Table of band gap and formation energy for crystals of space group Cmcm

This table contains 16 crystals of space group Cmcm. Their band gap and formation energy were computed with r2SCAN in GPAW.

\begin{tabular}{lrr}
\hline
crystal & band gap (eV) & formation energy (eV/atom) \\
\hline
Pt6Si2Ge & 0.0 & -0.6412 \\
CaSn & 0.0 & -0.7423 \\
NiB & 0.0 & -0.2348 \\
VB & 0.0 & -0.8942 \\
ZrHfAl6 & 0.0 & -0.4906 \\
HfGe2 & 0.0 & -0.4878 \\
CaSi & 0.0 & -0.6029 \\
SiGe2 & 0.4 & 0.0296 \\
CsCuS2 & 1.1 & -0.7236 \\
Ca4BiSbO & 1.2 & -1.7842 \\
VCrO4 & 1.5 & -2.4747 \\
TlPbI3 & 2.5 & -0.9140 \\
Sr3Sn2O7 & 3.1 & -2.5766 \\
SrHfO3 & 4.6 & -3.6407 \\
NaBBr4 & 4.9 & -1.0765 \\
CsLi2Cl3 & 6.3 & -2.1228 \\
\hline
\end{tabular}

The highest formation energy in the table is found for SiGe2 (0.0296 eV/atom), the lowest for SrHfO3 (-3.6407 eV/atom). As a rule, crystals whose formation energy is higher have a smaller band gap. One departure is seen for SiGe2, whose formation energy of 0.0296 eV/atom is higher than the -0.6412 eV/atom of Pt6Si2Ge, while its band gap of 0.4 eV is larger than the 0.0 eV of Pt6Si2Ge. The 4 crystals that contain oxygen have a mean formation energy of -2.6191 eV/atom, against -0.7418 eV/atom for the remaining ones.